Calculated volume per atom and density of states near the Fermi level for crystals of space group Fmmm

Calculations with PBEsol in VASP gave the volume per atom and density of states near the Fermi level of 17 crystals of space group Fmmm, which are collected in the table.

<table>
<tr><th>crystal</th><th>volume per atom (Å³)</th><th>DOS within 0.2 eV of the Fermi level (states/eV per atom)</th></tr>
<tr><td>Zn</td><td>14.6</td><td>0.24</td></tr>
<tr><td>Pb2TeS</td><td>27.6</td><td>0.31</td></tr>
<tr><td>TiTaN2O</td><td>11.3</td><td>0.48</td></tr>
<tr><td>W4Mo3</td><td>15.6</td><td>0.54</td></tr>
<tr><td>W2Mo3</td><td>15.5</td><td>0.54</td></tr>
<tr><td>HfTaSi</td><td>16.8</td><td>0.55</td></tr>
<tr><td>WMo6</td><td>15.4</td><td>0.57</td></tr>
<tr><td>AlCoCu</td><td>12.4</td><td>0.58</td></tr>
<tr><td>MnHg2Pb2</td><td>25.3</td><td>0.60</td></tr>
<tr><td>MnAlIn</td><td>17.7</td><td>0.61</td></tr>
<tr><td>AgRe2</td><td>15.5</td><td>0.62</td></tr>
<tr><td>VFe4</td><td>11.1</td><td>0.84</td></tr>
<tr><td>FeNiB</td><td>8.6</td><td>0.84</td></tr>
<tr><td>Rb2Cu3S4</td><td>23.2</td><td>0.87</td></tr>
<tr><td>Ta2W</td><td>16.9</td><td>0.92</td></tr>
<tr><td>TiMo2</td><td>15.4</td><td>1.03</td></tr>
<tr><td>Co3Rh2</td><td>12.1</td><td>1.64</td></tr>
</table>

Of all entries, Pb2TeS has the largest volume per atom (27.6 Å³) and FeNiB the smallest (8.6 Å³). No clear connection between the volume per atom and the density of states near the Fermi level is apparent in these data.